Shear modulus, density of states near the Fermi level, bulk modulus and mean nearest-neighbour distance of crystals that contain tin

The table lists shear modulus, density of states near the Fermi level, bulk modulus and mean nearest-neighbour distance for 16 crystals that contain tin. All values were calculated at the LDA level with CP2K.

```
crystal               shear modulus (GPa)  DOS within 0.2 eV of the Fermi level (states/eV per atom)  bulk modulus (GPa)  mean nearest-neighbour distance (Å)
CdSnTeSe (Pm)                          21                                                       0.18                45.3                                2.848
GeSn2C (P-4m2)                         50                                                       0.09                85.3                                2.318
CdSnAs2 (R-3m)                         32                                                       0.53                76.6                                2.793
Ni2Sn (P6_3/mmc)                       43                                                       0.59               188.2                                2.470
TiSnSe4 (P2/m)                         19                                                       0.30                41.4                                2.567
Cd2Sn2TeSe3 (P4/mmm)                   31                                                       0.19                63.2                                2.908
SiSnC (C2/m)                           75                                                       0.08               115.0                                1.882
GeSn (wurtzite)                        37                                                       0.03                56.3                                2.601
GeSn (rock salt)                       23                                                       0.50                66.9                                2.829
SnC (rock salt)                       109                                                       0.42               153.2                                2.349
SnO (P4/nmm)                           32                                                       0.05                46.3                                2.208
Ge2Sn (P3m1)                           40                                                       0.04                60.0                                2.512
Zn2Sn2TeSe3 (P4/mmm)                   32                                                       0.22                66.3                                2.819
MoSnTe4 (P2/m)                         23                                                       0.62                43.9                                2.741
Sn2NClF4 (Pmmm)                        31                                                       0.65                72.5                                2.090
MoSnSe4 (P2/m)                         28                                                       0.53                49.8                                2.549
```

A higher bulk modulus mostly goes with a higher shear modulus. One exception: bulk modulus is 66.9 GPa for GeSn (rock salt) and 46.3 GPa for SnO, while shear modulus is 23 GPa for GeSn (rock salt) and 32 GPa for SnO, so the shear modulus of GeSn (rock salt) is lower despite its higher bulk modulus.